Overview of minimum direct gaps in crystals of three elements

For 15 crystals of three elements, we calculated the minimum direct gaps with rVV10 in VASP 6.6.1, and the results are collected below. Unlike the other columns, the mean atomic mass comes straight from the formula rather than from the calculations.

```
crystal   structure  mean atomic mass (u)  minimum direct gap (eV)
Ge2BrN       Pmn2_1                    60                     1.09
V2Pd3S8       P-3m1                    52                     1.24
MgPbSe2        P3m1                    97                     1.42
CaCl2O4        Ccce                    25                     2.31
Mo2Te3Se       P3m1                   109                     0.49
AlB3N4          R3m                    14                     0.32
LiNO3           R3m                    14                     2.31
PbTiO3         P4mm                    61                     2.63
SnPbO3         P4mm                    75                     1.61
Ga8Se5S3       P3m1                    66                     0.49
CdSnBr4      P4/nmm                    92                     0.52
ZnWO4          C2/c                    52                     3.31
GeSnBr4      P4/nmm                    85                     1.37
SnPbBr4      P4/nmm                   108                     1.56
AlBN2            Cm                    16                     1.28
```

Across these crystals, the mean atomic mass and the minimum direct gap do not appear to be related in any obvious way. Averaged over the 5 entries that contain oxygen, the minimum direct gap comes to 2.43 eV, against 0.98 eV for the remaining crystals. The mean atomic mass of Ge2BrN and of PbTiO3 is nearly identical, at 60 u and 61 u, yet the minimum direct gap is 1.09 eV for Ge2BrN and 2.63 eV for PbTiO3. The minimum direct gap ranges from 0.32 eV for AlB3N4 up to 3.31 eV for ZnWO4.